For 8 crystals that contain oxygen, the band gaps given here come from revPBE+D3(BJ) calculations run in SIESTA. All crystal structures are those relaxed with PBE before the present runs. The mean atomic mass needs no calculation of the crystal and is derived from the formula alone.

| crystal | band gap (eV) | mean atomic mass (u) |
|---|---|---|
| SiO2 (C2/c) | 6.087 | 20.03 |
| Lu4S3O3 (Cm) | 1.875 | 84.41 |
| Li4Ag4SO3 (Imm2) | 1.177 | 44.94 |
| MgZnO2 (Pmc2_1) | 2.216 | 30.42 |
| Li2Ag2SO (Immm) | 1.242 | 46.28 |
| Lu4Se3O3 (Cm) | 1.776 | 98.48 |
| CsPH2O4 (P2_1/m) | 5.401 | 28.74 |
| InHO2 (Pmn2_1) | 1.789 | 36.96 |

Where the mean atomic mass is higher, the band gap is mostly smaller. Compare Lu4S3O3 with Li4Ag4SO3: the mean atomic mass is 84.41 u against 44.94 u, while the band gap is 1.875 eV against 1.177 eV, so the band gap of Lu4S3O3 is larger despite its higher mean atomic mass. The 3 crystals that contain sulfur have a mean band gap of 1.431 eV, the others one of 3.454 eV.